**Calculated electron affinity and band gap for films that contain titanium**

For 7 films that contain titanium, the electron affinity and band gap were calculated at the r2SCAN+rVV10 level in VASP. The results are tabulated below. The crystal structures had been relaxed with PBEsol beforehand.

| crystal | crystal structure | film | electron affinity (eV) | band gap (eV) |
|---|---|---|---|---|
| SrMgTi2O6(0001) | – | 9 Å, Sr at the surface | 0.413 | 2.940 |
| MgTi2SnO6(0001) | – | 9 Å, Sn at the surface | 3.034 | 3.175 |
| TiGe2O6(001) | C2 | 17.3 Å | 4.545 | 4.204 |
| HfTiO4(100) | I-4m2 | 7.8 Å | 3.715 | 3.434 |
| MgTi2GeO6(0001) | – | 9 Å, Ge at the surface | 3.782 | 2.735 |
| TiO2(10-11) | P3_221 | 3.9 Å | 4.731 | 3.047 |
| MgTiO3(0001) | – | 9 Å, Mg at the surface | 2.219 | 4.128 |

Of all entries, TiGe2O6(001) had the largest band gap (4.204 eV) and MgTi2GeO6(0001) the smallest (2.735 eV). Sorting the entries by band gap did not bring any order into the electron affinity.